# Calculated shear modulus, maximum zone-centre phonon frequency without LO shift, formation energy and mean nearest-neighbour distance for crystals of three elements

The table lists the shear modulus, maximum zone-centre phonon frequency without LO shift, formation energy and mean nearest-neighbour distance of 11 crystals of three elements, calculated with PET-OMat-S in UPET.

| crystal | structure | shear modulus (GPa) | max. phonon at Γ, no LO shift (cm⁻¹) | formation energy (eV/atom) | mean nearest-neighbour distance (Å) |
|---|---|---|---|---|---|
| GaFe3N | Pm-3m | 115.4 | 582.38 | -0.19 | 2.012 |
| CrMoN2 | P6_3/mmc | 189.6 | 611.51 | -0.50 | 2.070 |
| NbMoN2 | P6_3/mmc | 224.5 | 633.28 | -0.79 | 2.213 |
| SiGe2Sn | P-4m2 | 35.0 | 349.44 | 0.08 | 2.515 |
| TiAlIr | P3m1 | 65.3 | 335.02 | -0.43 | 2.666 |
| TbYGa4 | P6/mmm | 50.0 | 263.37 | -0.65 | 2.687 |
| CaLaAl8 | Cmmm | 22.8 | 380.05 | -0.28 | 2.758 |
| ScAuTe2 | R3m | 4.0 | 262.63 | -0.65 | 2.774 |
| ZnCdBi4 | F222 | 7.7 | 127.49 | 0.12 | 2.894 |
| InAg6Sn | Fm-3m | 13.8 | 145.30 | -0.02 | 3.006 |
| NaHgBr2 | R-3m | 7.4 | 129.46 | -0.90 | 3.073 |

The shear modulus ranges from 4.0 GPa for ScAuTe2 to 224.5 GPa for NbMoN2. There is a tendency for the shear modulus to be lower when the mean nearest-neighbour distance is larger. NbMoN2 and GaFe3N go against this tendency. NbMoN2 has the larger mean nearest-neighbour distance (2.213 Å against 2.012 Å), yet its shear modulus is higher: 224.5 GPa against 115.4 GPa.